### Table of formation energy, maximum zone-centre phonon frequency without LO shift, lattice parameter a and minimum optical phonon frequency, crystals of space group Pmn2_1 that contain nickel

For 14 crystals of space group Pmn2_1 that contain nickel, formation energy, maximum zone-centre phonon frequency without LO shift, lattice parameter a and minimum optical phonon frequency were calculated with MACE-MPA-0, using MACE 0.3.16. The results are tabulated below.

\begin{tabular}{lrrrr}
\hline
crystal & formation energy (eV/atom) & max. phonon at Γ, no LO shift (cm⁻¹) & a (Å) & min. optical phonon at Γ (cm⁻¹) \\
\hline
NiCuAuSn & -0.0621 & 178.98 & 4.47 & 60 \\
NiCuAgSn & 0.0064 & 182.51 & 4.48 & 58 \\
NiCuPdSn & -0.2283 & 202.52 & 4.43 & 80 \\
NiCu2Sn & -0.0632 & 205.69 & 4.36 & 86 \\
GaNi2Bi & -0.1293 & 216.51 & 4.06 & 64 \\
GaNi2As & -0.3135 & 233.57 & 3.49 & 80 \\
TiNiGe2 & -0.3355 & 246.28 & 3.86 & 50 \\
NiIrGe2 & -0.3273 & 261.34 & 3.62 & 74 \\
Al2CoNi & -0.4702 & 362.04 & 4.15 & 39 \\
HfNiSi2 & -0.5622 & 363.01 & 3.89 & 83 \\
Ti2Ni2SiGe & -0.7641 & 369.31 & 3.70 & 102 \\
NiPdSi2 & -0.4891 & 380.25 & 3.30 & 99 \\
Ti2CoNiSi2 & -0.8527 & 407.45 & 3.71 & 119 \\
NiRuSi2 & -0.5885 & 424.24 & 3.09 & 127 \\
\hline
\end{tabular}

A larger lattice parameter a generally goes with a lower maximum zone-centre phonon frequency without LO shift, though not in every case. HfNiSi2 and GaNi2As go against this tendency. HfNiSi2 has the larger lattice parameter a (3.89 Å against 3.49 Å), yet its maximum zone-centre phonon frequency without LO shift is higher: 363.01 cm⁻¹ against 233.57 cm⁻¹.

The same break in the trend shows for Al2CoNi and TiNiGe2. The lattice parameter a of Al2CoNi is larger, 4.15 Å against 3.86 Å, while its maximum zone-centre phonon frequency without LO shift (362.04 cm⁻¹) is higher than that of TiNiGe2 (246.28 cm⁻¹). Compare TiNiGe2 and HfNiSi2: lattice parameter a nearly equal at 3.86 Å and 3.89 Å, maximum zone-centre phonon frequency without LO shift well apart at 246.28 cm⁻¹ and 363.01 cm⁻¹.

These calculations do not show whether every one of these crystals can be made. Some exist only on paper.